The lattice parameter a, longitudinal speed of sound and Debye temperature of 15 crystals of space group I2_12_12_1 follow, all computed in UPET 0.3.1 with PET-OMAD-S.

| crystal | a (Å) | longitudinal speed of sound (km/s) | elastic Debye temperature (K) |
|---|---|---|---|
| SiGeSnN4 | 6.75 | 7.05 | 542.45 |
| AlGaAsP | 5.56 | 5.69 | 380.06 |
| ZrTaV4 | 7.15 | 4.56 | 222.45 |
| ZnSiAsP | 5.45 | 5.86 | 410.79 |
| MgGeSbAs | 6.09 | 4.04 | 229.01 |
| AlGaBiAs | 6.01 | 3.85 | 237.75 |
| GeSeS | 5.51 | 2.98 | 202.63 |
| ZnPbAsP | 5.77 | 3.68 | 211.39 |
| MgGeAsP | 5.80 | 5.13 | 317.10 |
| MgSiSbAs | 6.07 | 4.49 | 259.76 |
| AlGaSbAs | 5.91 | 4.60 | 295.66 |
| MgSiAsP | 5.77 | 5.80 | 351.00 |
| CdSiAsP | 5.71 | 5.05 | 319.31 |
| ZnSiSbAs | 5.79 | 4.65 | 302.20 |
| SiGePbN4 | 6.85 | 5.70 | 425.93 |

The lattice parameter a is largest for ZrTaV4, at 7.15 Å, and smallest for ZnSiAsP, at 5.45 Å. In this set, longitudinal speeds of sound do not follow lattice parameters a in any clear way. Compare ZnSiAsP and GeSeS. Their lattice parameters a nearly match at 5.45 Å and 5.51 Å, while their longitudinal speeds of sound stand clearly apart at 5.86 km/s and 2.98 km/s.